### Table of net spin moment per atom and density of states near the Fermi level for crystals of four elements

Calculated values of the net spin moment per atom and density of states near the Fermi level follow for 12 crystals of four elements. The method is RPBE, and the program is Quantum ESPRESSO. The crystal structures had been relaxed with PBE beforehand. The column of mean atomic mass is derived from the formula and is not a result of the calculations.

```
crystal,structure,net moment per atom (μB),mean atomic mass (u),DOS within 0.2 eV of the Fermi level (states/eV per atom)
MnCoPd3Pt3,Pmm2,0.995,127,1.083
Zr2VIr3Si3,Amm2,0.162,99,0.542
Zr2VPd3Si3,Amm2,0.099,71,0.472
Zr2VRu3Si3,Amm2,0.139,69,0.622
SrCaIrO4,I4mm,0.063,55,0.503
HfTiCrN3,P3m1,0.336,53,0.396
NaRu2BiO6,R3,0.394,53,0.427
LaFeSO2,P4/mmm,0.664,52,0.542
LaVSO2,P4/mmm,0.326,51,0.544
RbVCuN2,P-4m2,0.195,46,0.336
TiCrMoN3,P3m1,0.363,40,0.460
ZrTiCrN3,P3m1,0.361,39,0.399
```

In the table, MnCoPd3Pt3 has the largest net spin moment per atom, at 0.995 μB, and SrCaIrO4 has the smallest net spin moment per atom, at 0.063 μB. For these crystals, the mean atomic mass gives no clear indication of the net spin moment per atom. Mean net spin moment per atom: 0.133 μB for the 3 crystals that contain silicon, 0.411 μB for the rest. These results do not establish that each crystal can be made. Some of the structures exist only on paper.